## The mean nearest-neighbour distance, density and band gap of crystals of space group P2_1/c

Here we compare 14 crystals of space group P2_1/c. For each, the table gives the mean nearest-neighbour distance, density and band gap. These were calculated with LDA, using VASP 6.6.1.

```
crystal,mean nearest-neighbour distance (Å),density (g/cm³),band gap (eV)
SiS2O6,1.57,3.0,5.20
SiSe2O6,1.73,4.2,4.15
SiTe2O6,1.80,5.4,3.44
LaTaO4,2.02,8.1,3.40
AgO,2.02,8.1,0.00
Ca2HfSnO6,2.10,6.5,4.46
La2HfPbO6,2.15,8.5,2.61
FeAsS,2.21,6.6,0.80
HfS2,2.49,7.1,0.54
OsSbSe,2.50,11.0,1.16
ZrS2,2.51,4.4,0.39
GeSnSe4,2.56,5.6,0.00
SrSnS2,2.67,4.6,1.03
Ba3Sn2As4,2.82,5.6,0.58
```

Down one group, in the series SiS2O6 5.20 eV, SiSe2O6 4.15 eV, SiTe2O6 3.44 eV, the band gap decreases steadily. The mean nearest-neighbour distance and the band gap tend to move in opposite directions. A larger mean nearest-neighbour distance mostly comes with a smaller band gap. An exception appears with OsSbSe and AgO. Of the two, OsSbSe has the larger mean nearest-neighbour distance: 2.50 Å versus 2.02 Å. Its band gap, however, is larger: 1.16 eV versus 0.00 eV. Likewise, compare SrSnS2 with HfS2. The mean nearest-neighbour distance of SrSnS2 is 2.67 Å, and that of HfS2 is 2.49 Å. The larger mean nearest-neighbour distance belongs to SrSnS2. The band gap of SrSnS2 is nevertheless larger, with 1.03 eV against 0.54 eV. Split the table into two groups. The 3 crystals that contain silicon average 4.26 eV in band gap. The rest average 1.36 eV.